## A table of effective electron mass, formation energy and minimum direct gap for crystals that contain oxygen

The table lists the effective electron mass, formation energy and minimum direct gap of 10 crystals that contain oxygen. All values were calculated with SCAN in VASP.

```
crystal	structure	electron mass (mₑ)	formation energy (eV/atom)	minimum direct gap (eV)
BaZrAl2O6	P4/mmm	0.6	-3.26	2.54
LaMgScO4	I4mm	0.6	-3.34	3.35
YSc2AlO6	P-6m2	0.6	-3.58	3.92
SrCaZr2O6	P4/mmm	0.5	-3.56	4.22
BaSrZrHfO6	F-43m	0.5	-3.71	3.97
LuYO3	R-3c	0.5	-3.75	3.64
SrHf2PbO6	Fm-3m	0.4	-3.28	3.57
ZrGe2SnO8	Cmmm	0.3	-2.28	2.40
In6WO12	R-3	0.3	-1.95	2.68
ZnGa4CdO8	F-43m	0.2	-1.94	2.60
```

Minimum direct gap and formation energy mostly run in opposite directions. A larger minimum direct gap usually comes with a lower formation energy. SrCaZr2O6 and LuYO3 go against this trend. The minimum direct gap of SrCaZr2O6 is larger (4.22 eV against 3.64 eV). Yet its formation energy is higher: -3.56 eV/atom against -3.75 eV/atom. SrCaZr2O6 has the largest minimum direct gap, 4.22 eV. ZrGe2SnO8 has the smallest minimum direct gap, 2.40 eV.